Formation energy and density of crystals of space group I4/mmm that contain silicon

Calculated values only: formation energy and density of 8 crystals of space group I4/mmm that contain silicon, obtained with CP2K at the PBE level.

| crystal | formation energy (eV/atom) | density (g/cm³) |
|---|---|---|
| NbSi2 | -0.43 | 5.55 |
| TiNbSi4 | -0.11 | 4.20 |
| Ir3Ru2Si10 | -0.33 | 7.57 |
| YNbSi4 | -0.10 | 4.31 |
| LaScSi | -0.62 | 4.58 |
| CaPd2Si2 | -0.76 | 5.75 |
| YIr2Si2 | -1.07 | 10.64 |
| LaRu2Si2 | -0.83 | 7.29 |

The formation energy ranges from -1.07 eV/atom for YIr2Si2 to -0.10 eV/atom for YNbSi4. A higher formation energy tends to come with a lower density in this set. Compare Ir3Ru2Si10 with LaScSi. The formation energy of Ir3Ru2Si10 is -0.33 eV/atom, that of LaScSi -0.62 eV/atom, and yet the density of Ir3Ru2Si10 (7.57 g/cm³) is higher than that of LaScSi (4.58 g/cm³). With PBE, volumes tend to come out slightly large, which makes densities slightly too low.